Calculated net spin moments per atom of crystals of four elements

The table below lists the net spin moments per atom of 12 crystals of four elements, calculated with LDA in SIESTA 5.4.2. The crystal structures used in these calculations had previously been relaxed with PBEsol. The mean atomic mass requires no calculation of the crystal, as it is fixed by the chemical formula.

```json
[
  {"crystal": "TiMn6Al3As3 (P-6m2)", "net moment per atom (μB)": 0.83, "mean atomic mass (u)": 53},
  {"crystal": "MnNi5PdPt (Pmmm)", "net moment per atom (μB)": 0.80, "mean atomic mass (u)": 81},
  {"crystal": "LiVMnO4 (Cmcm)", "net moment per atom (μB)": 0.71, "mean atomic mass (u)": 25},
  {"crystal": "TaCoNiRu (F-43m)", "net moment per atom (μB)": 0.46, "mean atomic mass (u)": 100},
  {"crystal": "TlFeNiS2 (I-4m2)", "net moment per atom (μB)": 0.41, "mean atomic mass (u)": 77},
  {"crystal": "Rb2VAsP (Immm)", "net moment per atom (μB)": 0.41, "mean atomic mass (u)": 66},
  {"crystal": "Ti2VWO8 (Pm)", "net moment per atom (μB)": 0.16, "mean atomic mass (u)": 38},
  {"crystal": "TiAlCoIr (Pmmm)", "net moment per atom (μB)": 0.11, "mean atomic mass (u)": 82},
  {"crystal": "CoNiPd2O4 (P2/m)", "net moment per atom (μB)": 0.06, "mean atomic mass (u)": 49},
  {"crystal": "TiTaCoRu (P4mm)", "net moment per atom (μB)": 0.00, "mean atomic mass (u)": 97},
  {"crystal": "VNiI2F (P2/m)", "net moment per atom (μB)": 0.00, "mean atomic mass (u)": 76},
  {"crystal": "Ba2TiMoS6 (P-3m1)", "net moment per atom (μB)": 0.00, "mean atomic mass (u)": 61}
]
```

TlFeNiS2 and VNiI2F differ little in mean atomic mass, with 77 u and 76 u respectively, but considerably in net spin moment per atom, with 0.41 μB and 0.00 μB. For the crystals listed, the mean atomic mass gives no reliable indication of the net spin moment per atom. For the 3 crystals that contain manganese, the net spin moment per atom averages 0.78 μB. The corresponding figure for the other crystals is 0.18 μB.